For 12 crystals that contain aluminium, the table gives volume per atom and formation energy as calculated with PET-MAD-S 1.6 in UPET. The mean atomic mass is not a calculated result but follows from the formula.

| crystal | structure | volume per atom (Å³) | mean atomic mass (u) | formation energy (eV/atom) |
|---|---|---|---|---|
| YAl3N4 | Cm | 12.24 | 28 | −1.48 |
| Al9Ga2InN12 | P31m | 10.98 | 28 | −1.33 |
| ScAl2BN4 | P3m1 | 10.36 | 21 | −1.25 |
| Y2AlP3 | P-6m2 | 21.13 | 50 | −1.14 |
| Ti4Al2CN | P-3m1 | 13.53 | 34 | −1.07 |
| TiAl2 | Cmmm | 15.71 | 34 | −0.47 |
| Al5Sb2As3 | Imm2 | 25.42 | 60 | −0.45 |
| Al3GaSb2AsP | Pm | 25.32 | 63 | −0.39 |
| Al5InSb4As2 | P3m1 | 28.20 | 74 | −0.33 |
| Nb3Al2Mo3 | Pmm2 | 16.29 | 78 | −0.25 |
| Li2AlTl | Heusler | 17.68 | 61 | −0.14 |
| AlGaBSb3 | P3m1 | 25.38 | 79 | 0.09 |

In most cases, the crystals with the higher formation energy also have the higher mean atomic mass. Exceptions exist. For Li2AlTl, the formation energy is −0.14 eV/atom and the mean atomic mass 61 u, for Al5InSb4As2 they are −0.33 eV/atom and 74 u, so the formation energy of Li2AlTl is higher while its mean atomic mass is lower.